# Point defects in crystals that contain antimony compared by outward shift of the neighbours and maximum shift of a host atom

The values of outward shift of the neighbours and maximum shift of a host atom in this table are calculated, not measured. They come from PET-OMat-S+D3(BJ) runs in UPET 0.3.1 for 10 point defects in crystals that contain antimony.

```
crystal,crystal structure,defect,mean outward shift of neighbours (Å),max. shift of a host atom (Å)
BiSbTe2Se,P1,"Bi vacancy (next to 2 Se and 4 Te), cell of 29 atoms",-0.030,0.21
Sb4SeS5,Cm,"S vacancy (site 2 of 5), cell of 29 atoms",-0.129,0.31
B2SbAs,P-4m2,"B vacancy, cell of 31 atoms",-0.090,0.22
BiSbTe3,–,"Sb-on-Te antisite (next to 4 Bi and 2 Sb), sheet, cell of 20 atoms",-0.073,0.10
GaIn2Sb2As,Pm,"In vacancy (site 2 of 4), cell of 23 atoms",-0.424,0.50
LiSbBr4,R-3m,"Sb-on-Li antisite, cell of 24 atoms",0.040,0.10
BiSbTe2,P3m1,"Te vacancy (site 1 of 6), cell of 35 atoms",-0.080,0.20
Ti2InPt2Sb,I-42d,"Ti-on-Pt antisite, cell of 24 atoms",0.008,0.09
Sb2Te3,R-3m,"Te-on-Sb antisite, −1% biaxial strain in the (0001) plane, cell of 35 atoms",0.028,0.08
Al5GaSb6,P3m1,"Sb vacancy (site 4 of 6), cell of 47 atoms",-0.538,1.06
```

The largest outward shift of the neighbours here is 0.040 Å, for the Sb-on-Li antisite in LiSbBr4. The smallest is -0.538 Å, for the Sb vacancy in Al5GaSb6. Sorting by outward shift of the neighbours roughly sorts by maximum shift of a host atom in the opposite direction. The match is not exact. The Sb-on-Li antisite in LiSbBr4 has a larger outward shift of the neighbours than the Ti-on-Pt antisite in Ti2InPt2Sb, at 0.040 Å against 0.008 Å. Yet its maximum shift of a host atom is larger, at 0.10 Å against 0.09 Å.